# Results for crystals with the rock-salt structure: minimum direct gap and effective electron mass

This brief records the minimum direct gap and effective electron mass calculated for 11 crystals with the rock-salt structure. All values came from GLLB-SC calculations run in GPAW 26.7.0. All structures were taken from prior relaxations with PBEsol.

| crystal | minimum direct gap (eV) | electron mass (mₑ) |
|---|---|---|
| LiF | 15.0 | 0.900 |
| NaF | 12.3 | 0.660 |
| CaO | 7.6 | 0.628 |
| KH | 7.6 | 0.604 |
| SrO | 7.0 | 0.577 |
| MgO | 8.3 | 0.412 |
| SrSe | 4.8 | 0.407 |
| CaSe | 4.9 | 0.399 |
| LiH | 6.3 | 0.378 |
| BaTe | 3.5 | 0.375 |
| RbI | 7.3 | 0.370 |

The minimum direct gap mostly rose with the effective electron mass across the table. An exception appeared between SrSe and RbI. The effective electron mass was 0.407 mₑ for SrSe and 0.370 mₑ for RbI, but the minimum direct gap was 4.8 eV and 7.3 eV, so the minimum direct gap of SrSe was smaller. The largest minimum direct gap in the table belonged to LiF (15.0 eV), the smallest to BaTe (3.5 eV). The series MgO 8.3 eV, CaO 7.6 eV, SrO 7.0 eV differed in one element only, taken down a group, and the minimum direct gap dropped at each step.